Electron affinity, minimum direct gap and ionisation energy across films with (11-20) faces

Listed here are 12 films with (11-20) faces, each with its electron affinity, minimum direct gap and ionisation energy as calculated in CP2K at the LDA level. The geometries were taken from an earlier relaxation with r2SCAN.

\begin{tabular}{lrrrrr}
\hline
crystal & crystal structure & film & electron affinity (eV) & minimum direct gap (eV) & ionisation energy (eV) \\
\hline
Zn2Cd2HgS5(11-20) & R3m & 4.0 Å & 3.977 & 2.117 & 6.1 \\
MgZn2Se3(11-20) & P3m1 & 6.1 Å & 3.777 & 2.062 & 5.8 \\
Al2In3As5(11-20) & R3m & 4.2 Å & 3.717 & 1.877 & 5.4 \\
CdPbSeS(11-20) & R3m & 6.1 Å & 3.827 & 1.787 & 5.2 \\
Al3Ga2As5(11-20) & R3m & 8.0 Å & 4.165 & 1.492 & 5.3 \\
GaAlN2(11-20) & R3m & 4.7 Å & 4.238 & 1.365 & 5.5 \\
Ga4CdAs4S(11-20) & R3m & 8.0 Å & 3.977 & 1.259 & 5.2 \\
ZnCdHgTe3(11-20) & P3m1 & 9.0 Å & 4.085 & 1.232 & 5.3 \\
ScGaCu2O4(11-20) & P-3m1 & 6.2 Å & 3.917 & 1.037 & 4.9 \\
TiSi3C4(11-20) & P3m1 & 7.8 Å & 4.048 & 0.735 & 4.8 \\
GaAgO2(11-20) & R-3m & 7.5 Å & 4.987 & 0.643 & 5.6 \\
GaInAsN(11-20) & R3m & 7.2 Å & 4.519 & 0.506 & 4.8 \\
\hline
\end{tabular}

The minimum direct gap and the electron affinity broadly move in opposite directions here, with a larger minimum direct gap typically paired with a smaller electron affinity. One exception to this is Al3Ga2As5(11-20), which has a larger minimum direct gap than ScGaCu2O4(11-20) (1.492 eV against 1.037 eV), yet its electron affinity of 4.165 eV is larger than the 3.917 eV of ScGaCu2O4(11-20). Zn2Cd2HgS5(11-20) shows the largest minimum direct gap in this set, 2.117 eV, and GaInAsN(11-20) the smallest, 0.506 eV. The 3 crystals that contain zinc have a mean minimum direct gap of 1.804 eV, while the others average 1.189 eV.